Calculated density and volume per atom of crystals of three elements

The density and volume per atom of 12 crystals of three elements were calculated with CAM-B3LYP. The program was VASP 6.6.1. The results are in the table. The mean atomic mass needs no calculation of the crystal. The formula is enough.

| crystal | structure | density (g/cm³) | mean atomic mass (u) | volume per atom (Å³) |
|---|---|---|---|---|
| LiInO2 | R-3m | 5.882 | 38.4 | 10.85 |
| AlAgS2 | P3m1 | 4.432 | 49.7 | 18.64 |
| LiInS2 | R-3m | 4.122 | 46.5 | 18.72 |
| LiInSe2 | R-3m | 5.376 | 69.9 | 21.60 |
| AlCuSe2 | I-42d | 4.651 | 62.1 | 22.18 |
| AlAuSe2 | I-42d | 6.458 | 95.5 | 24.55 |
| Hg3PbS4 | P-43m | 6.816 | 117.2 | 28.54 |
| HgPbS2 | P-4m2 | 6.309 | 118.0 | 31.05 |
| HgPb3S4 | P-43m | 5.837 | 118.8 | 33.80 |
| KLuTe2 | R-3m | 5.577 | 117.3 | 34.93 |
| In4BiSb3 | P-43m | 6.078 | 129.2 | 35.29 |
| KGdTe2 | R-3m | 5.098 | 112.9 | 36.77 |

The volume per atom ranges from 10.85 Å³ for LiInO2 to 36.77 Å³ for KGdTe2. There is a trend. A higher mean atomic mass tends to go with a larger volume per atom. The trend fails for HgPbS2 and KGdTe2. Their mean atomic mass values are 118.0 u and 112.9 u. Their volume per atom values are 31.05 Å³ and 36.77 Å³. The volume per atom of HgPbS2 is smaller, although its mean atomic mass is higher. The series LiInO2 10.85 Å³, LiInS2 18.72 Å³, LiInSe2 21.60 Å³ changes one element down a group. The volume per atom increases at each step.